Band gap and effective hole mass of crystals of four elements, calculated values

Calculated values of the band gap and effective hole mass are reported here for 6 crystals of four elements. All calculations used PBE as implemented in SIESTA. All calculations start from geometries previously relaxed with PBE+D3(BJ).

| crystal | structure | band gap (eV) | hole mass (mₑ) |
|---|---|---|---|
| NaLiNb2Br12 | Pc | 1.393 | 1.93 |
| MgPbSeS | P-6m2 | 0.995 | 0.55 |
| YVBr2N2 | R3m | 0.916 | 1.79 |
| W2Mo2SeS7 | Cm | 0.795 | 0.69 |
| WMoSe2S2 | Pm | 0.784 | 0.75 |
| WMoTe2Se2 | P-6m2 | 0.692 | 0.77 |

The band gap ranges from 0.692 eV for WMoTe2Se2 to 1.393 eV for NaLiNb2Br12. Comparing effective hole mass with band gap across the table reveals no clear trend. The 3 crystals that contain molybdenum have a mean band gap of 0.757 eV, compared with 1.101 eV for the rest. Calculations at the PBE level typically yield band gaps below the measured values.